The table below lists the gap between filled and empty levels and defect formation energy of 13 point defects in crystals that contain silicon, calculated with PBE in ABINIT.

```
crystal     crystal structure                                              defect  gap between filled and empty levels (eV)  defect formation energy (eV)
SnSiO4               I4_1/amd                        Si vacancy, cell of 35 atoms                                     0.240                        13.959
Si5GeN8                    Pm                    N interstitial, cell of 29 atoms                                     1.059                         5.072
Si3Ge3N8                 Imm2           N vacancy (site 3 of 4), cell of 27 atoms                                     0.000                         3.981
Si3N4                    P31c           N vacancy (site 4 of 4), cell of 27 atoms                                     0.000                         3.785
WSi2                   P6_222                    H interstitial, cell of 28 atoms                                     0.000                         2.129
Si2GeSn3N8                 Pm   Ge-on-Si antisite (site 2 of 2), cell of 28 atoms                                     1.105                         2.059
Si10GeSn                   Cm         Si vacancy (site 7 of 10), cell of 23 atoms                                     0.000                         1.633
MoSi2                  P6_222                        Mo vacancy, cell of 26 atoms                                     0.000                         1.567
ZrHfSi2O8               I-4m2   Zr-on-Si antisite (site 2 of 2), cell of 36 atoms                                     4.674                         1.499
SiO2                   P3_121                         O vacancy, cell of 26 atoms                                     5.455                         1.126
ZrPtSi                   Pnma                    N interstitial, cell of 25 atoms                                     0.000                         0.555
Si7Sn                   P-43m  Sn-on-Si antisite (next to 4 Si), cell of 32 atoms                                     0.185                         0.480
Si                    diamond                    O interstitial, cell of 33 atoms                                     0.587                        −2.398
```

If you split the table into the 3 crystals that contain oxygen and the rest, the mean gap between filled and empty levels is 3.456 eV for the first group and 0.294 eV for the second. No clear connection between the gap between filled and empty levels and the defect formation energy can be seen in this table. The defects are neutral, and their energies are given for atoms exchanged with the pure elements.